# Calculated net spin moment per atom and lattice parameter a of crystals of space group Fd-3m that contain boron

For 12 crystals of space group Fd-3m that contain boron, the net spin moment per atom and lattice parameter a were calculated with PBE in VASP and are given in the table.

```
crystal    net moment per atom (μB)   a (Å)
Cr6W6B                         0.00  11.168
Cr6Co6B                        0.00  10.381
Ta4Ni2B                        0.00  11.777
V3Cr3B                         0.00  11.039
V6Co6B                         0.00  10.627
NiCu2Pd3B                      0.00  11.198
V3Co3B                         0.00  10.804
Ti3Co3B                        0.25  11.248
Ti6Mn6B                        0.30  11.180
Fe2W4B                         0.46  11.442
Ti3Fe3B                        0.57  11.347
Zr3Fe3B                        0.73  12.110
```

The largest lattice parameter a in the table belongs to Zr3Fe3B, at 12.110 Å, and the smallest to Cr6Co6B, at 10.381 Å. As a tendency, the lattice parameter a increases with the net spin moment per atom. The tendency does not hold for Ti6Mn6B and Ta4Ni2B. Although Ti6Mn6B has a larger net spin moment per atom, 0.30 μB against 0.00 μB, its lattice parameter a of 11.180 Å is smaller than the 11.777 Å of Ta4Ni2B.